Computed density of states near the Fermi level, maximum atomic spin moment and density of crystals of space group F-43m

Calculated with LDA in VASP 6.6.1, the density of states near the Fermi level, maximum atomic spin moment and density of 8 crystals of space group F-43m are collected in the table below. Volumes from LDA are usually slightly smaller than measured ones, which makes the densities slightly too high.

```
crystal   DOS within 0.2 eV of the Fermi level (states/eV per atom)  max. spin moment of an atom (μB)  density (g/cm³)
LaDyZnCd                                                      3.828                               4.5            8.050
MnAgPtPb                                                      0.424                               3.7           13.682
MnAgPtSn                                                      0.361                               3.6           12.290
MnAgPtGe                                                      0.393                               3.5           12.039
MnGaAgPt                                                      0.495                               3.4           12.351
MnAlAgPt                                                      0.504                               3.4           11.148
TaMnAlPt                                                      0.948                               0.3           13.526
CoCuAgSn                                                      0.708                               0.0           10.206
```

No clear relation between density of states near the Fermi level and maximum atomic spin moment can be seen in this table. The largest maximum atomic spin moment in the table belongs to LaDyZnCd (4.5 μB), the smallest to CoCuAgSn (0.0 μB). Down the group, with all else equal, the maximum atomic spin moment rises step by step: MnAgPtGe 3.5 μB, MnAgPtSn 3.6 μB, MnAgPtPb 3.7 μB.